Table 1 gives calculated values of bulk modulus and Young's modulus for 11 crystals of space group Pm. The calculations used MACE-MPA-0 and were run in MACE 0.3.16.

| crystal | bulk modulus (GPa) | Young's modulus (GPa) |
|---|---|---|
| FeNi3B4 | 246.6 | 293.5 |
| V4Ni4Si3Ge | 178.1 | 205.8 |
| NiPt5SiGe2 | 176.2 | 94.4 |
| NiPdIr2Si4 | 173.5 | 198.3 |
| NiPdIr2Si3Ge | 172.8 | 191.5 |
| Mg2Zn3CdO6 | 148.7 | 158.2 |
| VNi3Si4 | 143.2 | 155.9 |
| Ti3PdSi4 | 122.6 | 123.7 |
| Si14GeC | 78.1 | 113.3 |
| Al4Ga4As5N3 | 72.6 | 80.5 |
| Al4Ga4Sb3As5 | 59.6 | 76.0 |

Crystals with a higher Young's modulus tend to have a higher bulk modulus. A counterexample is found in Mg2Zn3CdO6 and NiPt5SiGe2. With 158.2 GPa against 94.4 GPa, Mg2Zn3CdO6 has the higher Young's modulus. With 148.7 GPa against 176.2 GPa, its bulk modulus is still lower than that of NiPt5SiGe2. The 6 crystals that contain nickel have a mean bulk modulus of 181.7 GPa. The remaining crystals average 96.3 GPa. Of the crystals listed, FeNi3B4 has the highest bulk modulus, at 246.6 GPa. The lowest bulk modulus belongs to Al4Ga4Sb3As5, at 59.6 GPa.